### Crystals of space group P6_3/mmc, calculated phonon-limited resistivity at 300 K, minimum optical phonon frequency and mean nearest-neighbour distance

This page collects calculated phonon-limited resistivity at 300 K, minimum optical phonon frequency and mean nearest-neighbour distance for 11 crystals of space group P6_3/mmc. The calculations were carried out in the unnamed plane-wave code at the PBEsol level. The mean atomic mass is not a calculated result but follows from the formula.

```
crystal,resistivity from phonons at 300 K (μΩ cm),mean atomic mass (u),min. optical phonon at Γ (cm⁻¹),mean nearest-neighbour distance (Å)
TiP,23,39.4,152,2.44
TiMoN2,71,43.0,133,2.13
Nb2AlN,35,56.7,86,2.34
V2InN,33,57.7,68,2.22
ZrP,24,61.1,110,2.59
HfNbN2,47,74.9,87,2.22
LaZnSi,50,77.5,102,2.68
Nb2InC,21,78.2,68,2.38
ZrAs,30,83.1,96,2.68
HfP,24,104.7,85,2.57
NbPt3,43,169.5,85,2.75
```

In this table, phonon-limited resistivity at 300 K and minimum optical phonon frequency do not appear to be related in any clear way. Of all crystals in the table, Nb2InC has the lowest phonon-limited resistivity at 300 K (21 μΩ cm) and TiMoN2 the highest (71 μΩ cm). The mean phonon-limited resistivity at 300 K is 24 μΩ cm for the 3 crystals that contain phosphorus and 41 μΩ cm for all others.